# Poisson's ratio, bulk modulus, mean nearest-neighbour distance and estimated Vickers hardness of crystals that contain aluminium

Each row is one of 6 crystals that contain aluminium, with its Poisson's ratio, bulk modulus, mean nearest-neighbour distance and estimated Vickers hardness as calculated with TPSS in VASP.

```json
[
  {"crystal": "AlSb", "structure": "zinc blende", "Poisson's ratio": 0.26, "bulk modulus (GPa)": 52, "mean nearest-neighbour distance (Å)": 2.688, "estimated Vickers hardness (GPa)": 4.46},
  {"crystal": "Al4SbAs3", "structure": "P-43m", "Poisson's ratio": 0.26, "bulk modulus (GPa)": 65, "mean nearest-neighbour distance (Å)": 2.512, "estimated Vickers hardness (GPa)": 5.65},
  {"crystal": "AlGaSbP", "structure": "Pmm2", "Poisson's ratio": 0.25, "bulk modulus (GPa)": 62, "mean nearest-neighbour distance (Å)": 2.479, "estimated Vickers hardness (GPa)": 5.59},
  {"crystal": "AlAs", "structure": "zinc blende", "Poisson's ratio": 0.26, "bulk modulus (GPa)": 71, "mean nearest-neighbour distance (Å)": 2.471, "estimated Vickers hardness (GPa)": 6.17},
  {"crystal": "AlP", "structure": "zinc blende", "Poisson's ratio": 0.26, "bulk modulus (GPa)": 86, "mean nearest-neighbour distance (Å)": 2.378, "estimated Vickers hardness (GPa)": 7.29},
  {"crystal": "AlN", "structure": "zinc blende", "Poisson's ratio": 0.25, "bulk modulus (GPa)": 201, "mean nearest-neighbour distance (Å)": 1.900, "estimated Vickers hardness (GPa)": 18.30}
]
```

The order by estimated Vickers hardness matches the order by bulk modulus exactly, from the first crystal to the last. If we look down the estimated Vickers hardness column, AlN has the highest estimated Vickers hardness, 18.30 GPa, while AlSb has the lowest estimated Vickers hardness, 4.46 GPa. The 3 crystals that contain antimony have a mean estimated Vickers hardness of 5.23 GPa, and the rest a mean of 10.59 GPa.